**Computed longitudinal speed of sound, bulk modulus and Poisson's ratio in crystals with the rock-salt structure**

The longitudinal speed of sound, bulk modulus and Poisson's ratio shown below were computed for 13 crystals with the rock-salt structure using rev-vdW-DF2 in VASP.

```
crystal	longitudinal speed of sound (km/s)	bulk modulus (GPa)	Poisson's ratio
SnSe	3.915	51.54	0.25
CuTe	3.740	77.23	0.36
TiN	10.046	288.19	0.22
PbTe	3.061	41.59	0.25
InN	5.985	166.80	0.25
HfN	5.991	282.73	0.26
MgO	9.635	159.12	0.18
ZnO	6.239	174.46	0.33
MgS	7.540	77.44	0.21
ScN	9.947	208.53	0.19
PbSe	3.306	49.74	0.26
CdSe	3.907	65.62	0.30
GeSe	4.594	59.50	0.20
```

A higher longitudinal speed of sound generally goes along with a higher bulk modulus in this set. Among the departures from this tendency is MgO. Its longitudinal speed of sound of 9.635 km/s exceeds the 5.991 km/s of HfN, whereas its bulk modulus (159.12 GPa) is lower than the 282.73 GPa found for HfN. A second exception concerns SnSe and CuTe. Although SnSe has the higher longitudinal speed of sound (3.915 km/s against 3.740 km/s), its bulk modulus is lower than that of CuTe (51.54 GPa against 77.23 GPa). Among these crystals, TiN has the highest bulk modulus, at 288.19 GPa, while PbTe has the lowest, at 41.59 GPa.